### Crystals of space group C2/m: formation energy, volume per atom and density

The table below gives the formation energy, volume per atom and density of 10 crystals of space group C2/m, calculated with PET-OMAD-S in UPET. The mean atomic mass follows from the formula alone and was not calculated.

```json
[
  {"crystal": "Sc5Ga2N7", "formation energy (eV/atom)": -1.520, "volume per atom (Å³)": 10.7, "density (g/cm³)": 5.1, "mean atomic mass (u)": 33.02},
  {"crystal": "Sc2InN3", "formation energy (eV/atom)": -1.314, "volume per atom (Å³)": 11.6, "density (g/cm³)": 5.9, "mean atomic mass (u)": 41.13},
  {"crystal": "ScGaN2", "formation energy (eV/atom)": -1.094, "volume per atom (Å³)": 10.4, "density (g/cm³)": 5.7, "mean atomic mass (u)": 35.67},
  {"crystal": "KHgS", "formation energy (eV/atom)": -0.688, "volume per atom (Å³)": 27.4, "density (g/cm³)": 5.5, "mean atomic mass (u)": 90.58},
  {"crystal": "Cd5Te3Se2", "formation energy (eV/atom)": -0.331, "volume per atom (Å³)": 25.2, "density (g/cm³)": 7.3, "mean atomic mass (u)": 110.28},
  {"crystal": "Sn4Te3Se", "formation energy (eV/atom)": -0.329, "volume per atom (Å³)": 29.8, "density (g/cm³)": 6.5, "mean atomic mass (u)": 117.08},
  {"crystal": "GeSn4PbTe6", "formation energy (eV/atom)": -0.268, "volume per atom (Å³)": 30.5, "density (g/cm³)": 6.9, "mean atomic mass (u)": 126.69},
  {"crystal": "Sb4Te3Se3", "formation energy (eV/atom)": -0.176, "volume per atom (Å³)": 29.3, "density (g/cm³)": 6.3, "mean atomic mass (u)": 110.68},
  {"crystal": "Mg5Cd", "formation energy (eV/atom)": -0.046, "volume per atom (Å³)": 21.6, "density (g/cm³)": 3.0, "mean atomic mass (u)": 38.99},
  {"crystal": "W6Mo", "formation energy (eV/atom)": -0.002, "volume per atom (Å³)": 15.7, "density (g/cm³)": 18.2, "mean atomic mass (u)": 171.28}
]
```

Of the crystals in the table, W6Mo has the highest formation energy, at −0.002 eV/atom, and Sc5Ga2N7 has the lowest formation energy, at −1.520 eV/atom. The formation energy and the mean atomic mass tend to rise together: crystals with a higher formation energy mostly show a higher mean atomic mass. This does not hold for Mg5Cd and Cd5Te3Se2. The formation energy of Mg5Cd is higher, at −0.046 eV/atom against −0.331 eV/atom, but its mean atomic mass is lower, at 38.99 u against 110.28 u. The 3 crystals that contain scandium have a mean formation energy of −1.309 eV/atom, the others one of −0.263 eV/atom.